Table of band gap and mean nearest-neighbour distance for sheets that contain gallium

Calculated quantities: band gap and mean nearest-neighbour distance. Set: 9 sheets that contain gallium. Method: LDA. Program: SIESTA.

| crystal | form | band gap (eV) | mean nearest-neighbour distance (Å) |
|---|---|---|---|
| GaIn3Se4 | single layer | 1.67 | 2.5682 |
| Ga3Tl3Te2Se4 | single layer | 0.95 | 2.5517 |
| GaTe | 4 layers | 0.39 | 2.5344 |
| AlGaTeSe | single layer | 1.73 | 2.5010 |
| AlGa5Te3Se3 | single layer | 1.53 | 2.4905 |
| GaSe | 2 layers | 1.55 | 2.4402 |
| Ga6Te3SeS2 | single layer | 1.67 | 2.4356 |
| Ga2TeS | single layer | 1.62 | 2.4160 |
| GaCCl | 2 layers | 0.00 | 1.9969 |

Band gap ranges from 0.00 eV for GaCCl to 1.73 eV for AlGaTeSe. The values of mean nearest-neighbour distance and band gap in the table are not related in a clear way. Splitting the table into the 6 crystals that contain selenium and the remainder gives mean band gaps of 1.52 eV and 0.67 eV, respectively. GaIn3Se4 and Ga3Tl3Te2Se4 have nearly the same mean nearest-neighbour distance (2.5682 Å and 2.5517 Å) but clearly different band gaps (1.67 eV and 0.95 eV).